The following table brings together 7 crystals that contain oxygen, with density, formation energy and volume per atom for each, as calculated with PBE in the program GPAW 26.7.0.

| crystal | density (g/cm³) | formation energy (eV/atom) | volume per atom (Å³) |
|---|---|---|---|
| BaSrTiSnO6 (I-4) | 6.0 | -2.6283 | 13.4 |
| SrYTaZnO6 (F-43m) | 6.7 | -2.5725 | 12.8 |
| Ti3SnO8 (P3m1) | 2.1 | -2.5660 | 25.9 |
| ZrHfGe2O8 (I-4) | 7.0 | -2.5319 | 10.7 |
| SiGeO4 (P6_3mc) | 2.3 | -2.0421 | 19.6 |
| MgZnSn2O6 (R3) | 6.0 | -1.7879 | 11.7 |
| ZnCdO2 (Cm) | 6.1 | -1.1829 | 14.4 |

The density and the volume per atom tend to pull in opposite directions: where the density is higher, the volume per atom is usually smaller. Not every crystal follows suit. Although ZnCdO2 exceeds MgZnSn2O6 in density, with 6.1 g/cm³ against 6.0 g/cm³, its volume per atom of 14.4 Å³ is larger than that of MgZnSn2O6, which is 11.7 Å³. Of all the crystals listed, Ti3SnO8 has the largest volume per atom, namely 25.9 Å³, and ZrHfGe2O8 the smallest, namely 10.7 Å³.